Results for crystals that contain cobalt: degree of spin polarisation near the Fermi level, density of states near the Fermi level and net spin moment per atom

WC calculations in SIESTA give the degree of spin polarisation near the Fermi level, density of states near the Fermi level and net spin moment per atom shown below for 13 crystals that contain cobalt. Relaxation of the structures was done earlier with PBE.

| crystal | structure | degree of spin polarisation (%) | DOS within 0.2 eV of the Fermi level (states/eV per atom) | net moment per atom (μB) |
|---|---|---|---|---|
| AlCo | P2/m | 19.4 | 0.69 | 0.2 |
| Mn2AlInCo4 | R-3m | 50.3 | 0.70 | 1.0 |
| Al4Co2WMo | Pmm2 | 6.1 | 0.81 | 0.1 |
| TiAl4Co2Mo | Pmm2 | 12.7 | 0.90 | 0.2 |
| Fe3Co2Ni | Cmmm | 69.7 | 0.96 | 2.1 |
| ZnCo | NiAs type | 63.5 | 1.07 | 0.7 |
| CoAg | WC type | 74.0 | 1.13 | 0.9 |
| Fe4CoNi2 | R-3m | 73.6 | 1.14 | 2.0 |
| CoPd | R-3m | 76.0 | 1.17 | 1.1 |
| ZrCo6Mo | Pmm2 | 38.5 | 1.18 | 0.5 |
| CoNi2Cu2 | I4/mmm | 73.6 | 1.34 | 0.6 |
| Fe2Co3Ni5 | P4/mmm | 78.9 | 1.36 | 1.4 |
| CoNi3Pd2 | Amm2 | 76.5 | 1.38 | 0.8 |

With 2.1 μB, Fe3Co2Ni tops the table in net spin moment per atom. At the bottom is Al4Co2WMo, with 0.1 μB. Crystals whose degree of spin polarisation near the Fermi level is higher tend to have a larger net spin moment per atom as well. This does not hold for CoNi3Pd2 and Fe3Co2Ni. Although CoNi3Pd2 has the higher degree of spin polarisation near the Fermi level (76.5 % against 69.7 %), its net spin moment per atom of 0.8 μB is smaller than the 2.1 μB of Fe3Co2Ni. The degree of spin polarisation near the Fermi level of CoAg (74.0 %) is close to that of Fe4CoNi2 (73.6 %), while the net spin moments per atom differ clearly (0.9 μB and 2.0 μB).